# Calculated density and volume per atom for crystals of space group P3m1

We look at 11 crystals of space group P3m1 in this table. The density and volume per atom were calculated with PET-OMat-S, using UPET. The mean atomic mass is listed for comparison. It is worked out from the formula alone.

| crystal | density (g/cm³) | mean atomic mass (u) | volume per atom (Å³) |
|---|---|---|---|
| HfW2CN2 | 14.9 | 97.70 | 10.92 |
| Al3Ga3As5P | 4.2 | 57.97 | 23.19 |
| GaIn2Sb3 | 5.3 | 110.77 | 34.42 |
| Al2GaSb2N | 4.5 | 63.54 | 23.51 |
| NiRhRu | 11.2 | 87.56 | 13.03 |
| TaGaGeC | 8.5 | 83.83 | 16.39 |
| Zr3Hf3Al6C10 | 6.8 | 49.60 | 12.13 |
| NiCu2Ir | 12.5 | 94.50 | 12.55 |
| Co3Rh3Ru2 | 11.0 | 85.96 | 13.00 |
| GaBAsN | 5.3 | 42.37 | 13.17 |
| Ti3Al2W3C4 | 8.9 | 66.43 | 12.34 |

GaIn2Sb3 has the largest volume per atom in the table, at 34.42 Å³. HfW2CN2 has the smallest volume per atom, at 10.92 Å³. The volume per atom and the density mostly move in opposite directions here. Where the volume per atom is larger, the density is usually lower. Compare NiRhRu with Zr3Hf3Al6C10. The volume per atom is 13.03 Å³ for NiRhRu and 12.13 Å³ for Zr3Hf3Al6C10. By the tendency, you would expect the opposite of what we find: the density of NiRhRu is higher, 11.2 g/cm³ against 6.8 g/cm³. The crystal NiRhRu has the larger volume per atom, yet it is the denser of the two. The reason is atomic mass. Its atoms weigh 87.56 u on average, against 49.60 u for Zr3Hf3Al6C10. Density is mean atomic mass over volume per atom, so the heavier atoms more than make up for the extra room. Compare GaIn2Sb3 with Al3Ga3As5P as well. For GaIn2Sb3, the volume per atom is larger: 34.42 Å³ against 23.19 Å³. The density of GaIn2Sb3 is higher all the same, with 5.3 g/cm³ against 4.2 g/cm³. For GaIn2Sb3, each atom takes up more space than in Al3Ga3As5P. Still, GaIn2Sb3 comes out denser. This is because its mean atomic mass, 110.77 u, is higher than the 57.97 u of Al3Ga3As5P. Density is mean atomic mass over volume per atom, so this settles it. Co3Rh3Ru2 and GaBAsN have nearly the same volume per atom, 13.00 Å³ and 13.17 Å³. Their density differs clearly: 11.0 g/cm³ against 5.3 g/cm³.